### Computed maximum atomic spin moment, change in volume per atom, density of states near the Fermi level and distance to the site's neighbours for a set of iridium-doped crystals

For 14 iridium-doped crystals, we report the maximum atomic spin moment, change in volume per atom, density of states near the Fermi level and distance to the site's neighbours as obtained from calculations with PBEsol, run in the unnamed code.

| crystal | crystal structure | defect | max. spin moment of an atom (μB) | change in volume (%) | DOS within 0.4 eV of the Fermi level (states/eV per atom) | mean distance to neighbours (Å) |
|---|---|---|---|---|---|---|
| Ni3Pt | Cu3Au type | Ir-doped, cell of 32 atoms | 0.67 | -0.272 | 1.547 | 2.53 |
| MnNi4Pd2Pt | P4mm | Ir-doped, cell of 32 atoms | 3.27 | -0.228 | 1.371 | 2.60 |
| FeCo2Si | Heusler | Ir-doped, cell of 32 atoms | 2.73 | 1.478 | 1.060 | 2.49 |
| Co | hcp | Ir-doped, cell of 36 atoms | 1.70 | 1.237 | 1.038 | 2.49 |
| FeNi3 | Cu3Au type | Ir-doped, cell of 32 atoms | 2.86 | 1.231 | 0.912 | 2.51 |
| AlRu | CsCl type | Ir-doped, cell of 32 atoms | 0.37 | 0.576 | 0.836 | 2.59 |
| MnAlCo2 | Heusler | Ir-doped, cell of 32 atoms | 2.63 | 1.480 | 0.674 | 2.51 |
| MnCoGe2 | P6/mmm | Ir-doped, cell of 36 atoms | 1.86 | 1.614 | 0.652 | 2.55 |
| TaAlCo2 | Heusler | Ir-doped, cell of 32 atoms | 1.04 | 1.240 | 0.596 | 2.62 |
| GaCo | CsCl type | Ir-doped, cell of 32 atoms | 0.21 | 1.545 | 0.592 | 2.53 |
| TiAlCo2 | Heusler | Ir-doped, cell of 32 atoms | 0.65 | 1.353 | 0.556 | 2.56 |
| GaFeCo2 | Heusler | Ir-doped, cell of 32 atoms | 2.80 | 1.572 | 0.517 | 2.52 |
| AlFeCo2 | Heusler | Ir-doped, cell of 32 atoms | 2.77 | 1.498 | 0.475 | 2.51 |
| La2MgCoO6 | R-3 | Ir-doped, cell of 40 atoms | 0.87 | 1.987 | 0.422 | 1.94 |

As a rule, though not without exceptions, the crystals whose density of states near the Fermi level is higher are those whose change in volume per atom is smaller. One departure from this trend is Ir-doped FeCo2Si: its density of states near the Fermi level of 1.060 states/eV per atom is higher than that of Ir-doped AlRu (0.836 states/eV per atom), yet its change in volume per atom, 1.478 %, is larger than the 0.576 % of Ir-doped AlRu. The mean density of states near the Fermi level is 1.277 states/eV per atom among the 3 crystals that contain nickel and 0.674 states/eV per atom among the rest. The density of states near the Fermi level ranges from 0.422 states/eV per atom for Ir-doped La2MgCoO6 up to 1.547 states/eV per atom for Ir-doped Ni3Pt.